This table holds Fermi velocity and density of states near the Fermi level of 8 crystals of space group Cm. Each value is a PBEsol result from VASP.

\begin{tabular}{lrr}
\hline
crystal & mean Fermi velocity (×10⁵ m/s) & DOS within 0.2 eV of the Fermi level (states/eV per atom) \\
\hline
Co2RhIr & 3.1 & 1.4 \\
NiCu2Pt & 2.7 & 0.9 \\
TiMoH & 3.6 & 0.7 \\
In2SbAs & 8.8 & 0.4 \\
GaAgTeSe & 6.8 & 0.4 \\
GaAlSb2 & 10.1 & 0.4 \\
Si2GeSn & 9.1 & 0.3 \\
Ga3Sn & 9.7 & 0.3 \\
\hline
\end{tabular}

Averaged over the 3 crystals that contain gallium, the density of states near the Fermi level comes to 0.4 states/eV per atom. Over the others it comes to 0.7 states/eV per atom. Crystals with a higher Fermi velocity mostly have a lower density of states near the Fermi level. The tendency does not always hold. For GaAlSb2, the Fermi velocity is higher than for Si2GeSn (10.1 ×10⁵ m/s against 9.1 ×10⁵ m/s), and still its density of states near the Fermi level is higher (0.4 states/eV per atom against 0.3 states/eV per atom).